For 11 crystals that contain antimony, the Debye temperature and Poisson's ratio were calculated with PBE in VASP and are given in the table.

| crystal | elastic Debye temperature (K) | Poisson's ratio |
|---|---|---|
| Al4SbP3 (Amm2) | 435 | 0.2586 |
| Zr4Co4Sb3P (P-43m) | 402 | 0.2673 |
| Al4SbAs2P (P3m1) | 368 | 0.2615 |
| Nb6BiSb (Pm-3) | 345 | 0.3051 |
| Al2GaSb2As (Imm2) | 292 | 0.2480 |
| Mg3SbAs (C2/m) | 259 | 0.3199 |
| In6Sb2AsP3 (P31m) | 232 | 0.2848 |
| AlGaIn2Sb4 (Cm) | 221 | 0.2625 |
| LaZnSbO (P4/nmm) | 203 | 0.3573 |
| Sb7As (R3m) | 194 | 0.2449 |
| InSb (zinc blende) | 190 | 0.2742 |

The Poisson's ratio ranges from 0.2449 for Sb7As to 0.3573 for LaZnSbO. Sorting by the Debye temperature gives no clear order in the Poisson's ratio. Crystals that contain aluminium, 4 in number, have a mean Poisson's ratio of 0.2576, while the rest average 0.2934.